For 12 films with (110) faces, the electron affinity, ionisation energy and band gap were calculated with PBE0@PBE, using GPAW. The results are given in the following table. The calculations used structures that had previously been relaxed with r2SCAN.

```json
[
  {"crystal": "GeO2(110)", "crystal structure": "I-42d", "film": "9.0 Å", "electron affinity (eV)": 4.9, "ionisation energy (eV)": 9.9, "band gap (eV)": 4.992},
  {"crystal": "HfSnO4(110)", "crystal structure": "I4_1md", "film": "4.8 Å", "electron affinity (eV)": 4.6, "ionisation energy (eV)": 9.4, "band gap (eV)": 4.831},
  {"crystal": "MgTe(110)", "crystal structure": "rock salt", "film": "12.5 Å", "electron affinity (eV)": 3.7, "ionisation energy (eV)": 5.6, "band gap (eV)": 1.957},
  {"crystal": "AgGaS2(110)", "crystal structure": "I-42d", "film": "8.2 Å", "electron affinity (eV)": 3.6, "ionisation energy (eV)": 7.2, "band gap (eV)": 3.629},
  {"crystal": "GaN(110)", "crystal structure": "zinc blende", "film": "8.0 Å", "electron affinity (eV)": 3.5, "ionisation energy (eV)": 7.0, "band gap (eV)": 3.433},
  {"crystal": "SiO2(110)", "crystal structure": "I-42d", "film": "10.6 Å", "electron affinity (eV)": 3.4, "ionisation energy (eV)": 9.9, "band gap (eV)": 6.461},
  {"crystal": "Si3Sn(110)", "crystal structure": "C2/m", "film": "11.6 Å, H-capped", "electron affinity (eV)": 3.1, "ionisation energy (eV)": 5.4, "band gap (eV)": 2.336},
  {"crystal": "SiC(110)", "crystal structure": "zinc blende", "film": "9.2 Å, H-capped", "electron affinity (eV)": 2.4, "ionisation energy (eV)": 6.0, "band gap (eV)": 3.619},
  {"crystal": "SiGe(110)", "crystal structure": "zinc blende", "film": "3.9 Å, H-capped", "electron affinity (eV)": 2.2, "ionisation energy (eV)": 5.7, "band gap (eV)": 3.542},
  {"crystal": "MgO(110)", "crystal structure": "rock salt", "film": "14.9 Å", "electron affinity (eV)": 1.9, "ionisation energy (eV)": 6.4, "band gap (eV)": 4.505},
  {"crystal": "Li2SiO3(110)", "crystal structure": "Cmc2_1", "film": "4.7 Å", "electron affinity (eV)": 1.1, "ionisation energy (eV)": 7.3, "band gap (eV)": 6.178},
  {"crystal": "LaSO(110)", "crystal structure": "Cmce", "film": "10.9 Å", "electron affinity (eV)": 1.0, "ionisation energy (eV)": 4.6, "band gap (eV)": 3.633}
]
```

The ionisation energy and the band gap tended to rise together: where the ionisation energy was higher, the band gap was usually larger as well. This did not hold for GaN(110) and LaSO(110). The ionisation energy of GaN(110), 7.0 eV, exceeded that of LaSO(110), 4.6 eV, but the band gap of GaN(110) was smaller, at 3.433 eV against 3.633 eV. Of the crystals in the table, SiO2(110) had the largest band gap, at 6.461 eV, and MgTe(110) the smallest, at 1.957 eV.